Survey of band gaps across crystals of space group Amm2 that contain phosphorus

The table below lists the band gaps of 6 crystals of space group Amm2 that contain phosphorus, calculated with rev-vdW-DF2 in CP2K. The column for mean atomic mass is derived from the chemical formulae rather than from the calculations.

\begin{tabular}{lrr}
\hline
crystal & mean atomic mass (u) & band gap (eV) \\
\hline
TaCr2WP4 & 74 & 0.00 \\
Ba8Bi2AsP & 135 & 0.00 \\
Al2In2SbP3 & 62 & 0.42 \\
HgPI2N & 100 & 1.05 \\
Li5PS4Cl2 & 22 & 2.53 \\
VIn2PO8 & 37 & 2.53 \\
\hline
\end{tabular}

In the majority of cases, the crystals of larger band gap are those of lower mean atomic mass. HgPI2N and TaCr2WP4 go against this tendency. HgPI2N has the larger band gap of the two (1.05 eV against 0.00 eV). Yet its mean atomic mass is higher: 100 u against 74 u. Calculations of this kind do not establish whether all of these crystals can be made, and some of them exist only on paper.